Calculations with r2SCAN in VASP supplied the maximum atomic spin moments shown below for 9 crystals that contain cobalt. The geometries were taken from an earlier relaxation with PBE+U. The mean atomic mass requires no calculation beyond the formula itself.

| crystal | structure | max. spin moment of an atom (μB) | mean atomic mass (u) |
|---|---|---|---|
| Na2V3CoO10 | Pm | 2.8 | 26.1 |
| Na2FeCoF7 | Imma | 4.3 | 26.7 |
| Ba4CoRe2O12 | R-3m | 2.7 | 61.7 |
| La3Co2O7 | Cmcm | 2.3 | 53.9 |
| Ca2VCoO6 | Cm | 0.0 | 28.6 |
| SrCo2As2O8 | P-1 | 2.7 | 37.2 |
| Ca7CoPt2O12 | C2 | 2.6 | 41.9 |
| Ba4MnCoO6 | Cc | 4.3 | 63.3 |
| SrYCo4O7 | C2 | 2.7 | 40.3 |

Within this set, knowing the maximum atomic spin moment of a crystal says little about its mean atomic mass.

Calculations of this kind do not show whether all of these crystals can be made, and some exist only on paper.